**Films with (11-20) faces: ionisation energy, band gap and electron affinity**

The table below lists the ionisation energy, band gap and electron affinity of 6 films with (11-20) faces, calculated with HSE03 in the unnamed plane-wave code. The crystal structures were relaxed beforehand with PBE.

| crystal | crystal structure | film | ionisation energy (eV) | band gap (eV) | electron affinity (eV) |
|---|---|---|---|---|---|
| MgZn3O4(11-20) | R-3m | 6.1 Å | 5.8 | 1.7 | 4.0 |
| Ga5As2P3(11-20) | R3m | 4.0 Å | 5.8 | 2.3 | 3.5 |
| ZnAlInO4(11-20) | R3m | 4.9 Å | 6.5 | 2.4 | 4.0 |
| GaInAs2(11-20) | P3m1 | 10.5 Å | 5.3 | 1.3 | 4.0 |
| Mg3HgSeS3(11-20) | P3m1 | 10.3 Å | 6.4 | 2.6 | 3.8 |
| InBPN(11-20) | P3m1 | 8.4 Å | 5.1 | 0.9 | 4.2 |

Mg3HgSeS3(11-20) shows the largest band gap, 2.6 eV, whereas InBPN(11-20) shows the smallest, 0.9 eV. On the whole, the ionisation energy is higher where the band gap is larger, though the tendency is not strict. Mg3HgSeS3(11-20) and ZnAlInO4(11-20) run against this tendency. Mg3HgSeS3(11-20) has the larger band gap of the two (2.6 eV against 2.4 eV), yet its ionisation energy is lower (6.4 eV against 6.5 eV). Of the crystals in the table, 3 contain indium. Their mean band gap is 1.5 eV, while that of the other crystals is 2.2 eV.